The table lists density and volume per atom for 13 crystals of two elements, calculated with PBE in VASP. The mean atomic mass is taken from the formula rather than computed.

\begin{tabular}{lrrrr}
\hline
crystal & structure & mean atomic mass (u) & density (g/cm³) & volume per atom (Å³) \\
\hline
ZnOs2 & P6\_3/mmc & 149 & 17.2 & 14.4 \\
Hf5C3 & Im-3m & 116 & 13.3 & 14.5 \\
WS2 & fluorite & 83 & 8.1 & 16.9 \\
RuAs3 & Fm-3m & 81 & 8.2 & 16.5 \\
Ga3Mo & I4/mmm & 76 & 8.2 & 15.5 \\
Ti4W & I4/mmm & 75 & 7.4 & 16.9 \\
Rb3Mg & I4/mmm & 70 & 1.8 & 64.4 \\
SiGe3 & I-42d & 61 & 4.5 & 22.9 \\
MnCu2 & P-3m1 & 61 & 8.7 & 11.6 \\
Si2Sn & P1 & 58 & 4.1 & 23.4 \\
CuF & CsCl type & 41 & 6.3 & 10.9 \\
Mg4Se & P1 & 35 & 2.2 & 26.7 \\
NaH & R3m & 12 & 1.2 & 16.4 \\
\hline
\end{tabular}

The largest volume per atom belongs to Rb3Mg (64.4 Å³), the smallest to CuF (10.9 Å³). Where the volume per atom is larger, the density is usually lower. An exception: SiGe3 has the larger volume per atom (22.9 Å³ against 16.4 Å³ for NaH) but a higher density (4.5 g/cm³ against 1.2 g/cm³). Although the atoms of SiGe3 take up more room, SiGe3 is the denser of the two. Its mean atomic mass, 61 u, exceeds that of NaH, 12 u, and this accounts for the difference. RuAs3 and NaH have nearly the same volume per atom (16.5 Å³, 16.4 Å³) but clearly different densities (8.2 g/cm³, 1.2 g/cm³).